**Mean nearest-neighbour distance, effective hole mass and Debye temperature, computed for crystals of four elements**

This table covers 9 crystals of four elements. Their mean nearest-neighbour distance, effective hole mass and Debye temperature were calculated with vdW-DF-C09 using SIESTA 5.4.2.

```
crystal    structure  mean nearest-neighbour distance (Å)  hole mass (mₑ)  elastic Debye temperature (K)
Li2SbPO6         R-3                                1.797           2.504                            735
Li2VSbO6         R-3                                1.901           1.977                            692
ScAlIn2O6         R3                                1.999           1.601                            531
CsKMg2F6       Fm-3m                                2.227           1.176                            491
HfCdMoO6        P312                                1.987           1.141                            393
ScAlBi2O6         R3                                2.048           0.958                            390
Li2ZnSnS4      I-42m                                2.379           0.572                            294
HfTiPb2O6     P4/mmm                                2.140           0.437                            455
InBSbP           R3m                                2.213           0.150                            343
```

The Debye temperature ranges from 294 K for Li2ZnSnS4 to 735 K for Li2SbPO6. The Debye temperature and the effective hole mass mostly rise together in this table.

Against the trend, HfTiPb2O6 combines a higher Debye temperature than ScAlBi2O6 (455 K versus 390 K) with a smaller effective hole mass (0.437 mₑ versus 0.958 mₑ). Averaged over the 3 crystals that contain antimony, the Debye temperature is 590 K, against 426 K for the rest.